The entries of the following table give the density of states near the Fermi level and surface energy of 12 films with (11-20) faces, as computed with PBEsol in SIESTA 5.4.2.

| crystal | crystal structure | film | DOS within 0.2 eV of the Fermi level (states/eV per atom) | surface energy (J/m²) |
|---|---|---|---|---|
| Bi(11-20) | R-3m | 4.6 Å | 0.298 | 0.349 |
| Li4AlCu2Ag(11-20) | R-3m | 4.2 Å | 0.389 | 0.770 |
| Si3Ge2C(11-20) | P3m1 | 5.5 Å | 0.406 | 0.844 |
| PdTeSe(11-20) | P3m1 | 9.7 Å | 0.312 | 0.872 |
| PtSn(11-20) | NiAs type | 8.2 Å | 0.591 | 1.388 |
| Al3Rh(11-20) | P-6m2 | 4.4 Å | 0.557 | 1.706 |
| ZnCu(11-20) | R-3m | 6.5 Å | 0.417 | 2.007 |
| AuPt(11-20) | R-3m | 8.4 Å | 0.958 | 2.143 |
| MnFeNiPt(11-20) | R3m | 4.0 Å | 1.174 | 2.653 |
| TiBeB(11-20) | P-6m2 | 9.8 Å | 0.571 | 3.775 |
| MoC(11-20) | WC type | 5.8 Å | 0.549 | 3.887 |
| V2C(11-20) | CdI2 type | 7.1 Å | 0.940 | 3.905 |

- In these crystals, a higher density of states near the Fermi level generally goes along with a higher surface energy.
- A counterexample is provided by PtSn(11-20), whose density of states near the Fermi level of 0.591 states/eV per atom is higher than the 0.549 states/eV per atom of MoC(11-20), while its surface energy of 1.388 J/m² is lower than that of MoC(11-20), which is 3.887 J/m².
- Separating the table into the 3 crystals that contain carbon and the rest gives mean values of the surface energy of 2.879 J/m² and 1.740 J/m² respectively.